The outward shift of the neighbours and maximum shift of a host atom in this table belong to 9 point defects in crystals that contain aluminium and result from calculations with PET-OMat-S in UPET.

| crystal | crystal structure | defect | mean outward shift of neighbours (Å) | max. shift of a host atom (Å) |
|---|---|---|---|---|
| AlGa2As3 | Imm2 | Ga-on-Al antisite, cell of 30 atoms | 0.009 | 0.01 |
| Al2GaIn3N6 | P3m1 | In vacancy (site 3 of 3), cell of 35 atoms | 0.104 | 0.18 |
| AlNiCu | P3m1 | Al-on-Cu antisite, cell of 27 atoms | 0.018 | 0.06 |
| Al2GaSb2As | Pm | Ga-on-Al antisite (site 2 of 4), cell of 24 atoms | -0.002 | 0.01 |
| VAlSe4 | I-4 | V-on-Al antisite, +1.2% biaxial strain in the (001) plane, cell of 30 atoms | -0.062 | 0.08 |
| TiAl5CoMo | P4/mmm | Ti vacancy, cell of 31 atoms | -0.046 | 0.10 |
| AlPd | CsCl type | Pd vacancy, cell of 31 atoms | -0.071 | 0.07 |
| TaNb3Al4O16 | Immm | Al vacancy (site 2 of 2), cell of 23 atoms | 0.229 | 0.36 |
| AlGa4As4P | Cm | Ga vacancy (site 1 of 4), cell of 29 atoms | -0.227 | 0.24 |

This set of crystals shows no clear link between maximum shift of a host atom and outward shift of the neighbours.